The following table collects calculated change in volume per atom, substitution energy and distance to the site's neighbours for 9 point defects in crystals that contain magnesium. We obtain them with SevenNet-0 in SevenNet.

| crystal | crystal structure | defect | change in volume (%) | substitution energy (eV) | mean distance to neighbours (Å) |
|---|---|---|---|---|---|
| Mg4ZnO5 | R-3m | Ag-doped, cell of 40 atoms | 1.8 | 5.83 | 2.29 |
| MgZnO2 | R-3m | Cl-doped, cell of 28 atoms | 6.0 | 4.20 | 2.42 |
| Mg2Zn3CdO6 | P3m1 | P-doped, cell of 36 atoms | 2.4 | 3.80 | 2.41 |
| Mg2Zn3S5 | R3m | Sb-doped, cell of 40 atoms | 1.5 | 3.46 | 2.67 |
| Mg2SnPb3S6 | P3m1 | Te-doped, cell of 36 atoms | 1.7 | 0.69 | 3.13 |
| Mg2Ga3Ru | R-3m | Zn-doped, cell of 24 atoms | -0.2 | 0.24 | 2.84 |
| Mg6AlSn | P-6m2 | Cd-doped, cell of 24 atoms | -0.1 | -0.01 | 3.14 |
| MgZn3O4 | Amm2 | Ga-doped, cell of 32 atoms | 0.9 | -0.25 | 1.91 |
| Mg | hcp | Ag-doped, cell of 36 atoms | -1.5 | -0.31 | 3.12 |

When we move to crystals whose substitution energy is higher, the change in volume per atom mostly becomes larger too. Compare Zn-doped Mg2Ga3Ru with Ga-doped MgZn3O4: the substitution energy is 0.24 eV for Zn-doped Mg2Ga3Ru and -0.25 eV for Ga-doped MgZn3O4, while the change in volume per atom is -0.2 % and 0.9 %. So the crystal with the higher substitution energy here has the smaller change in volume per atom.

Neutral defects are considered throughout, and the energies use the pure elements as the reservoir for exchanged atoms.